## Band gap, elastic constant C11 and minimum optical phonon frequency of crystals of space group P-43m: Calculated Values

Calculated with PBEsol in CP2K 2026.2, the band gap, elastic constant C11 and minimum optical phonon frequency of 6 crystals of space group P-43m are collected in the table below.

```
crystal   band gap (eV)  C11 (GPa)  min. optical phonon at Γ (cm⁻¹)
Al4PN3             0.00     216.83                           244.51
In4Sb3P            0.00      65.69                            39.69
Al4SbAs3           0.67      96.12                            77.66
Al4As3P            1.22     107.96                            91.41
B4PN3              1.56     569.78                           479.13
InB3N4             3.33     448.83                           271.13
```

Ranking the table by the minimum optical phonon frequency gives the same sequence as ranking it by the elastic constant C11. At 569.78 GPa, the elastic constant C11 of B4PN3 is the highest in the set, and at 65.69 GPa, that of In4Sb3P is the lowest. A mean elastic constant C11 of 411.81 GPa holds for the 3 crystals that contain nitrogen. The remaining ones average 89.92 GPa.